### Calculated mean nearest-neighbour distance and band gap of crystals of space group P4/mmm that contain bromine

The table lists mean nearest-neighbour distance and band gap for 7 crystals of space group P4/mmm that contain bromine, calculated with PBE+D3(BJ) in GPAW.

```json
[
  {"crystal": "K2CdH2Br2", "mean nearest-neighbour distance (Å)": 2.58, "band gap (eV)": 0.40},
  {"crystal": "CuBr2", "mean nearest-neighbour distance (Å)": 2.41, "band gap (eV)": 0.00},
  {"crystal": "SrLi4S2Br2", "mean nearest-neighbour distance (Å)": 2.52, "band gap (eV)": 2.63},
  {"crystal": "K2ZnH2Br2", "mean nearest-neighbour distance (Å)": 2.46, "band gap (eV)": 0.81},
  {"crystal": "K2CaH2Br2", "mean nearest-neighbour distance (Å)": 2.69, "band gap (eV)": 3.53},
  {"crystal": "SrLi4Se2Br2", "mean nearest-neighbour distance (Å)": 2.60, "band gap (eV)": 2.66},
  {"crystal": "K2SrH2Br2", "mean nearest-neighbour distance (Å)": 2.82, "band gap (eV)": 2.96}
]
```

The mean nearest-neighbour distance ranges from 2.41 Å for CuBr2 to 2.82 Å for K2SrH2Br2. A larger mean nearest-neighbour distance mostly goes with a larger band gap in this table. The tendency does not hold for K2CdH2Br2 compared with SrLi4S2Br2. With mean nearest-neighbour distance values of 2.58 Å and 2.52 Å, their band gaps are 0.40 eV and 2.63 eV, so the band gap of K2CdH2Br2 is smaller.